**Calculated values of density, effective electron mass and volume per atom for elemental crystals**

Calculations with rev-vdW-DF2, performed in VASP 6.6.1, yield the density, effective electron mass and volume per atom of the 7 elemental crystals listed below.

```
crystal      density (g/cm³)  electron mass (mₑ)  volume per atom (Å³)
Se (C222_1)            4.623                 0.9                 28.36
Se (P3_121)            5.201                 0.1                 25.21
S (P3_121)             2.232                 1.3                 23.85
S (P3_221)             2.275                 0.6                 23.40
N (Pa-3)               1.117                 1.8                 20.83
O (R-3m)               1.485                 3.0                 17.89
H (Cmmm)               0.119                 0.8                 14.08
```

The largest volume per atom in the table belongs to Se (C222_1), with 28.36 Å³, and the smallest to H, with 14.08 Å³. A larger volume per atom goes, as a rule, with a higher density. The tendency does not hold for Se (C222_1) and Se (P3_121). With a volume per atom of 28.36 Å³, Se (C222_1) exceeds Se (P3_121) (25.21 Å³), but the density of Se (C222_1), 4.623 g/cm³, is lower than that of Se (P3_121), 5.201 g/cm³. The density of a crystal equals its mean atomic mass divided by its volume per atom. With the mass in u and the volume in Å³, the quotient is multiplied by 1.6605 to give g/cm³.